The table below lists transverse speed of sound, band gap, shear modulus and bulk modulus for 20 crystals that contain germanium, all calculated at the r2SCAN level with GPAW 26.7.0. From calculations of this kind alone, it cannot be said whether every one of these crystals can be made. Some exist only on paper.

| crystal | structure | transverse speed of sound (km/s) | band gap (eV) | shear modulus (GPa) | bulk modulus (GPa) |
|---|---|---|---|---|---|
| MnCo2Ge | Heusler | 3.5 | 0.0 | 107.9 | 215.00 |
| VMoSi2Ge2 | Aem2 | 4.6 | 0.0 | 147.4 | 183.00 |
| NaSrLiGeS4 | I-4 | 2.5 | 2.8 | 19.0 | 40.37 |
| Mg4SiGe | P4/mmm | 4.4 | 0.3 | 50.8 | 58.88 |
| ZnGeAs2 | P-4m2 | 2.8 | 0.0 | 41.6 | 70.90 |
| GeSn | wurtzite | 2.5 | 0.0 | 35.4 | 55.22 |
| Be2SiGeAs2P2 | P1 | 4.2 | 0.9 | 66.5 | 88.41 |
| CoGe2 | I4/mmm | 2.1 | 0.0 | 37.2 | 135.23 |
| GeC | zinc blende | 5.2 | 1.9 | 161.5 | 193.49 |
| GeC | rock salt | 4.3 | 0.0 | 126.2 | 187.43 |
| CdGeP2 | I-42d | 2.9 | 1.2 | 39.1 | 74.78 |
| VMoGe4 | Cmme | 4.0 | 0.0 | 130.2 | 162.74 |
| ZnGeSbP | I2_12_12_1 | 2.8 | 0.4 | 40.4 | 64.42 |
| Li2ZnGe | F-43m | 3.2 | 0.3 | 46.3 | 54.20 |
| SiGe3 | P-4m2 | 3.6 | 0.6 | 58.9 | 78.72 |
| NbGe2 | P6_222 | 3.8 | 0.0 | 118.3 | 157.44 |
| Cd2Ge2AsP3 | C2 | 2.8 | 0.9 | 37.0 | 71.71 |
| BeCdGe2As4 | I-4 | 2.8 | 0.6 | 41.8 | 68.81 |
| Ga2GeS | I-42d | 2.9 | 1.2 | 38.1 | 67.12 |
| NbGe2 | I4/mmm | 3.9 | 0.0 | 125.6 | 153.18 |

For transverse speed of sound, the range runs from 2.1 km/s for CoGe2 up to 5.2 km/s for GeC (zinc blende). Looking across the table, transverse speed of sound and shear modulus tend to rise together, although the trend is not strict. The trend does not hold for Mg4SiGe and NbGe2 (P6_222). Although Mg4SiGe has the higher transverse speed of sound (4.4 km/s against 3.8 km/s), its shear modulus is lower: 50.8 GPa against 118.3 GPa. The 4 crystals that contain silicon have a mean transverse speed of sound of 4.2 km/s, and the others one of 3.2 km/s.